For 14 films with (100) faces that contain arsenic, the mean nearest-neighbour distance, band gap and surface energy were calculated with PBE using GPAW 26.7.0. The results are tabulated below.

| crystal | crystal structure | film | mean nearest-neighbour distance (Å) | band gap (eV) | surface energy (J/m²) |
|---|---|---|---|---|---|
| In2SbAs(100) | Pmn2_1 | 6.8 Å | 2.72 | 0.4 | 0.42 |
| Ga3Sb2As(100) | Imm2 | 6.4 Å | 2.56 | 0.2 | 0.49 |
| Ga4InAs5(100) | Imm2 | 6.2 Å | 2.51 | 0.4 | 0.57 |
| BaCoCuAs2(100) | I-4m2 | 4.1 Å | 2.48 | 0.0 | 0.58 |
| Al4GaAs5(100) | Imm2 | 8.1 Å | 2.46 | 1.2 | 0.68 |
| Al2GaAs3(100) | I-4m2 | 6.1 Å | 2.47 | 0.3 | 0.71 |
| SrCoAgAs2(100) | P4/nmm | 6.5 Å | 2.58 | 0.0 | 0.82 |
| LiFeAs(100) | P4/nmm | 7.6 Å | 2.42 | 0.0 | 1.11 |
| YMnAs2(100) | P4/nmm | 5.8 Å | 2.62 | 0.0 | 1.21 |
| NbAs2(100) | C2/m | 12.3 Å | 2.64 | 0.0 | 1.42 |
| Ti2AlAs(100) | Imm2 | 5.1 Å | 2.55 | 0.0 | 1.42 |
| RuAs2(100) | Pnnm | 11.0 Å | 2.42 | 0.0 | 1.95 |
| NbVAsP(100) | Imm2 | 5.0 Å | 2.46 | 0.0 | 2.24 |
| TaAs(100) | I4_1md | 8.7 Å | 2.58 | 0.0 | 2.26 |

The surface energy mostly fell as the band gap rose across the table. Against this, Al4GaAs5(100) had a larger band gap than Ga3Sb2As(100) (1.2 eV and 0.2 eV), while its surface energy was higher (0.68 J/m² and 0.49 J/m²).